Results for point defects in crystals that contain sulfur: distance to the site's neighbours and change in volume per atom

The table lists the distance to the site's neighbours and change in volume per atom of 18 point defects in crystals that contain sulfur, calculated with PET-OMat-S+D3(BJ) in UPET 0.3.1.

| crystal | crystal structure | defect | mean distance to neighbours (Å) | change in volume (%) |
|---|---|---|---|---|
| Zn3Se2S | P6_3mc | 25% I | 2.86 | 6.866 |
| TaAgS3 | Pnma | 25% Ca | 2.74 | 4.873 |
| HfSeS | P-3m1 | I-doped, cell of 24 atoms | 2.92 | 2.614 |
| Cd2SeS | R3m | 25% As, −3% biaxial strain in the (0001) plane | 2.55 | 1.239 |
| WMoS4 | P-6m2 | In-doped, −3% biaxial strain in the (0001) plane, cell of 24 atoms | 2.54 | 1.173 |
| WSeS | P-6m2 | Cl-doped, cell of 24 atoms | 2.51 | 0.689 |
| In2SeS | Pm | As-doped, cell of 32 atoms | 2.61 | 0.574 |
| ZnS | zinc blende | 6.25% P | 2.27 | 0.566 |
| W4Te2SeS5 | Cm | 25% Ta | 2.48 | 0.489 |
| Ga2SeS | P3m1 | Br-doped, cell of 32 atoms | 2.62 | 0.397 |
| AlAgS2 | P3m1 | 12.5% P | 2.48 | 0.335 |
| In4Te2SeS | P3m1 | Bi-doped, −1% biaxial strain in the (0001) plane, cell of 32 atoms | 2.91 | 0.191 |
| HfSnS4 | P3m1 | 25% Sb | 2.62 | 0.148 |
| Ga4Te2SeS | P3m1 | 4.17% Si | 2.53 | -0.418 |
| MoSeS | P-3m1 | N-doped, cell of 24 atoms | 2.00 | -0.929 |
| Cd5Te4S | R3m | 25% Sb | 2.81 | -0.944 |
| BaSnS2 | P2_1/c | Sr-doped, cell of 32 atoms | 3.05 | -1.378 |
| Mo4Se5S3 | Pm | 20% As | 2.57 | -1.518 |

No consistent tendency linking the distance to the site's neighbours to the change in volume per atom is observed in the table. Of the crystals listed, Sr-doped BaSnS2 has the largest distance to the site's neighbours, at 3.05 Å, and N-doped MoSeS the smallest, at 2.00 Å.